Below are band gap and ionisation energy of 16 films with (100) faces. All values come from PBEsol calculations in Quantum ESPRESSO 7.5.

| crystal | crystal structure | film | band gap (eV) | ionisation energy (eV) |
|---|---|---|---|---|
| Ba2PbAs2(100) | Cmc2_1 | 8.9 Å | 0.79 | 3.1 |
| Sc3Ga2N5(100) | C2/m | 9.0 Å | 0.90 | 4.4 |
| LiMnPO4(100) | I-4 | 4.8 Å | 2.22 | 4.6 |
| SiSn(100) | Ama2 | 6.3 Å, H-capped | 1.29 | 4.8 |
| NbCrO4(100) | I-4m2 | 7.7 Å | 0.26 | 4.8 |
| Hf2N2O(100) | C2/m | 17.8 Å | 1.95 | 4.8 |
| Al5Sb2P3(100) | I-4m2 | 8.1 Å | 0.55 | 4.9 |
| SiGe4(100) | C2/m | 5.7 Å, H-capped | 1.62 | 4.9 |
| Al5SbAs4(100) | I-4m2 | 4.1 Å | 1.32 | 5.1 |
| Mg5TeS4(100) | I-4m2 | 8.3 Å | 1.84 | 5.1 |
| Cd5Se4S(100) | Immm | 3.9 Å | 1.51 | 5.6 |
| Al4GaP5(100) | Imm2 | 7.7 Å | 1.30 | 5.7 |
| SrHfO3(100) | I4/mcm | 8.6 Å | 3.72 | 6.0 |
| YTaO4(100) | P2_1 | 5.1 Å | 3.00 | 6.8 |
| HfTiO4(100) | P-42_1m | 7.1 Å | 2.63 | 7.6 |
| TaAlO4(100) | C2/m | 5.8 Å | 4.39 | 7.7 |

TaAlO4(100) has the largest band gap in the table, 4.39 eV. The smallest band gap, 0.26 eV, belongs to NbCrO4(100). Crystals with a larger band gap mostly have a higher ionisation energy.

An exception: the band gap of LiMnPO4(100) is larger than that of Al4GaP5(100) (2.22 eV against 1.30 eV), whereas its ionisation energy is lower (4.6 eV against 5.7 eV). The band gap is larger for Hf2N2O(100) (1.95 eV) than for Al5SbAs4(100) (1.32 eV), but the ionisation energy is lower for Hf2N2O(100) (4.8 eV) than for Al5SbAs4(100) (5.1 eV), so this pair is another exception. Averaged over the 7 crystals that contain oxygen, the band gap is 2.60 eV. For the rest it is 1.24 eV.